This table gives calculated values of band gap and density for 9 crystals of space group P3m1 that contain sulfur. The calculations were done with PBE+D3 in CP2K 2026.2. The mean atomic mass in the table is not a result of the calculations. It follows directly from the chemical formula.

```
crystal,band gap (eV),density (g/cm³),mean atomic mass (u)
Zn5CdS6,1.58,4.3,53
Sn3TeSeS4,0.00,5.0,77
Hg2SeS,0.00,7.7,128
ZnCd2S3,1.20,4.6,64
Cd2Hg2TeS3,0.00,6.3,106
KLiSO,0.53,1.9,24
Cd2HgS3,0.41,5.7,87
Sn3SeS5,0.78,4.6,66
CuInS2,0.00,4.7,61
```

The highest density in this table is that of Hg2SeS, 7.7 g/cm³, while the lowest is that of KLiSO, 1.9 g/cm³. Broadly speaking, where the mean atomic mass is higher, the density is higher as well. Not every pair follows this. The density of Sn3SeS5 (4.6 g/cm³) is lower than that of CuInS2 (4.7 g/cm³), even though Sn3SeS5 has a higher mean atomic mass, 66 u against 61 u. The 3 crystals that contain mercury have a mean density of 6.6 g/cm³, while the rest have a mean of 4.2 g/cm³.

It is worth remembering that not all of these crystals need to be makeable, and calculations of this kind cannot tell us which are. Some exist only on paper.